This table contains 11 point defects in crystals that contain germanium. Their change in volume per atom and gap between filled and empty levels were computed with HSE06 in the unnamed code.

```
crystal     crystal structure                      defect  change in volume (%)  gap between filled and empty levels (eV)
GeO2                   P3_121                    16.7% Se                20.567                                       3.2
ZnGeO3                    R3c  Se-doped, cell of 40 atoms                 5.229                                       2.3
MgGeP2                  I-42d                    12.5% Pb                 2.211                                       2.0
Ga4GeO8                  C2/m                     12.5% S                 8.959                                       0.9
ZnGeAs2                 I-42d  Pb-doped, cell of 40 atoms                 1.658                                       0.8
CdCu2GeS4              Pmn2_1  Br-doped, cell of 32 atoms                 2.401                                       0.7
CdGeAs2                 I-42d  Ag-doped, cell of 40 atoms                -0.504                                       0.0
GeTe                      R3m  Mo-doped, cell of 32 atoms                -1.451                                       0.0
Ag2GeTeS2                Imm2                      10% Cd                 1.109                                       0.0
ZnGeP2                  I-42d  Se-doped, cell of 32 atoms                 1.355                                       0.0
ZnCu2GeSe4              I-42m   P-doped, cell of 32 atoms                -0.933                                       0.0
```

A larger gap between filled and empty levels is in general accompanied by a larger change in volume per atom. One departure is seen for Se-doped ZnGeO3, whose gap between filled and empty levels of 2.3 eV is larger than the 0.9 eV of Ga4GeO8 with 12.5% S, while its change in volume per atom of 5.229 % is smaller than the 8.959 % of Ga4GeO8 with 12.5% S. For the 3 crystals that contain oxygen, the mean change in volume per atom amounts to 11.585 %. For all others it is 0.731 %.